We calculated the band gaps of 18 crystals that contain tellurium with r2SCAN+D3(BJ) in GPAW 26.7.0 and list the results below. Structural relaxation preceded these calculations and used PBE+D3(BJ). The column of mean atomic mass is fixed by the composition and does not depend on the calculations.

| crystal | structure | band gap (eV) | mean atomic mass (u) |
|---|---|---|---|
| Ga4Te3Se3 | Cm | 0.00 | 90 |
| LiInBi4Sb4Te14 | P2/m | 0.00 | 135 |
| GaCuSb2Te5 | P3m1 | 0.00 | 113 |
| AlPTe4 | I222 | 0.00 | 95 |
| Ga4Te3Se2S | Cm | 0.00 | 85 |
| BiSbTe3 | R3m | 0.24 | 143 |
| Ga2TeS | P-6m2 | 0.26 | 75 |
| Bi2Te2Se | R-3m | 0.26 | 150 |
| GaInTeSe | P3m1 | 0.33 | 98 |
| HgPbTe2 | R3m | 0.42 | 166 |
| Ga8Te4Se3S | P3m1 | 0.49 | 84 |
| InTe | P6_3/mmc | 0.51 | 121 |
| InTe | R3m | 0.54 | 121 |
| Bi2Te2Se | R3m | 0.59 | 150 |
| Ga3In9TeSe9S2 | P31m | 0.76 | 89 |
| Ga6In6TeSe9S2 | P31m | 0.97 | 84 |
| GaTe | C2/m | 1.10 | 99 |
| Al4Te2SeS | P3m1 | 1.23 | 59 |

Ranked by mean atomic mass, the crystals show no orderly sequence in band gap. Crystals that contain antimony, 3 in number, average 0.08 eV in band gap, while the remainder average 0.50 eV.